# Films with (100) faces: density of states near the Fermi level and work function

We calculated the density of states near the Fermi level and work function of 14 films with (100) faces. The method was PBE. The program was VASP. The results are collected in the table below. All structures had been relaxed in advance. That relaxation used PBEsol, a different method.

| crystal | crystal structure | film | DOS within 0.2 eV of the Fermi level (states/eV per atom) | work function (eV) |
|---|---|---|---|---|
| WMo(100) | Cmmm | 7.9 Å | 1.29 | 4.066 |
| TiVSi2(100) | Immm | 5.1 Å | 0.76 | 4.080 |
| Ta3Ga2(100) | P4/mbm | 3.4 Å | 0.99 | 4.432 |
| Al3Co2(100) | C2/m | 3.7 Å | 0.63 | 3.938 |
| Pd2SiGe(100) | Pmn2_1 | 6.9 Å | 0.38 | 4.526 |
| TiSiGe(100) | C2/c | 8.5 Å | 0.50 | 4.193 |
| CoNiSi2(100) | P2_1 | 4.4 Å | 0.58 | 4.723 |
| Zr2Si(100) | I4/mcm | 6.6 Å | 0.90 | 2.751 |
| TaW(100) | Cmmm | 12.8 Å | 0.98 | 3.998 |
| NiSi(100) | Pmmn | 8.9 Å | 0.38 | 4.762 |
| CoAuSiGe(100) | Pmn2_1 | 7.1 Å | 0.50 | 4.664 |
| Si3Ge2C(100) | Imm2 | 5.4 Å | 0.39 | 4.916 |
| Al6Ag(100) | C2/m | 4.3 Å | 0.52 | 4.395 |
| TiSi(100) | Cmmm | 10.9 Å | 0.64 | 3.835 |

The density of states near the Fermi level and the work function tend to move in opposite directions. Where the density of states near the Fermi level is higher, the work function is usually smaller. A few crystals may not follow this. Be careful with this trend. For Ta3Ga2(100), the density of states near the Fermi level is 0.99 states/eV per atom and the work function is 4.432 eV. For Al3Co2(100), the density of states near the Fermi level is 0.63 states/eV per atom and the work function is 3.938 eV. Here the higher density of states near the Fermi level comes with a work function that is larger. WMo(100) and Zr2Si(100) give a further exception. Look first at the density of states near the Fermi level. WMo(100) has 1.29 states/eV per atom, and Zr2Si(100) has 0.90 states/eV per atom. Now look at the work function. WMo(100) has 4.066 eV, and Zr2Si(100) has 2.751 eV. So the work function of WMo(100) is larger, even though its density of states near the Fermi level is higher. Let us compare averages. The 4 crystals that contain germanium have a mean density of states near the Fermi level of 0.44 states/eV per atom. The rest have a mean density of states near the Fermi level of 0.77 states/eV per atom.